### Crystals of space group I4/m that contain phosphorus: formation energy and lattice parameter a

The table below lists the formation energy and lattice parameter a of 11 crystals of space group I4/m that contain phosphorus, calculated with PBE in VASP 6.6.1. The mean atomic mass is obtained from the formula of each compound and is therefore not an outcome of the calculations.

| crystal | formation energy (eV/atom) | mean atomic mass (u) | a (Å) |
|---|---|---|---|
| NbV4Pd4P4 | -0.601 | 65.1 | 10.34 |
| Nb5Ni4P4 | -0.860 | 63.3 | 9.99 |
| Ta5Ni4P4 | -0.792 | 97.2 | 9.95 |
| Nb5Mn4P4 | -0.795 | 62.2 | 9.93 |
| BaNi8P4 | -0.642 | 56.2 | 9.89 |
| Ta5Fe4P4 | -0.733 | 96.3 | 9.87 |
| BaCo8P4 | -0.568 | 56.4 | 9.79 |
| NbV4Ni4P4 | -0.736 | 50.4 | 9.67 |
| NaSr4Fe10P10 | -0.782 | 49.7 | 8.50 |
| LaMn4P4 | -0.678 | 53.6 | 7.84 |
| ErNi4P4 | -0.560 | 58.4 | 7.75 |

In general, the mean atomic mass is higher where the lattice parameter a is larger. Against this tendency, NbV4Ni4P4 has a larger lattice parameter a than ErNi4P4 (9.67 Å and 7.75 Å) but a lower mean atomic mass (50.4 u and 58.4 u).